# Calculated distance to the site's neighbours and substitution energy of point defects in crystals that contain niobium

For 8 point defects in crystals that contain niobium, distance to the site's neighbours and substitution energy were calculated with PET-MAD-S 1.6, using UPET 0.3.1.

| crystal | crystal structure | defect | mean distance to neighbours (Å) | substitution energy (eV) |
|---|---|---|---|---|
| NbN | NiAs type | Al-doped, cell of 36 atoms | 2.164 | 1.315 |
| ZrHfNbN3 | Imm2 | Sc-doped, cell of 30 atoms | 2.243 | -1.097 |
| NbC | rock salt | Mo-doped, cell of 32 atoms | 2.221 | 1.561 |
| TaNb3C4 | P-6m2 | Hf-doped, cell of 32 atoms | 2.204 | -0.587 |
| BaCaNb2O6 | P4mm | Na-doped, cell of 40 atoms | 2.660 | 0.953 |
| TiTa2NbC4 | R3m | Hf-doped, cell of 32 atoms | 2.255 | -0.060 |
| NbSi4C5 | Imm2 | N-doped, cell of 50 atoms | 1.919 | -0.886 |
| NbAl10W | P312 | Ge-doped, cell of 36 atoms | 2.805 | 0.709 |

Between the substitution energy and the distance to the site's neighbours of these crystals no clear connection appears. The substitution energy is highest for Mo-doped NbC, at 1.561 eV, and lowest for Sc-doped ZrHfNbN3, at -1.097 eV. The defects carry no charge. Atoms removed or added are exchanged with the pure elements.